# Computed effective electron mass and maximum zone-centre phonon frequency without LO shift of selected crystals of three elements

The following effective electron mass and maximum zone-centre phonon frequency without LO shift of 6 crystals of three elements come from calculations I ran in VASP 6.6.1 with r2SCAN+D4.

```
crystal,structure,electron mass (mₑ),"max. phonon at Γ, no LO shift (cm⁻¹)"
AgHF2,R-3m,0.57,1469
LaAlO3,cubic perovskite,0.54,682
K4SeS,R-3m,0.36,183
CsKS,half-Heusler,0.37,148
K2IBr,P4/mmm,0.33,142
CsKTe,half-Heusler,0.33,86
```

Crystals with a larger effective electron mass mostly have a higher maximum zone-centre phonon frequency without LO shift as well. CsKS goes against this. Its effective electron mass is larger than that of K4SeS (0.37 mₑ against 0.36 mₑ), yet its maximum zone-centre phonon frequency without LO shift is lower (148 cm⁻¹ against 183 cm⁻¹). I find the largest value of maximum zone-centre phonon frequency without LO shift for AgHF2, 1469 cm⁻¹, and the smallest for CsKTe, 86 cm⁻¹.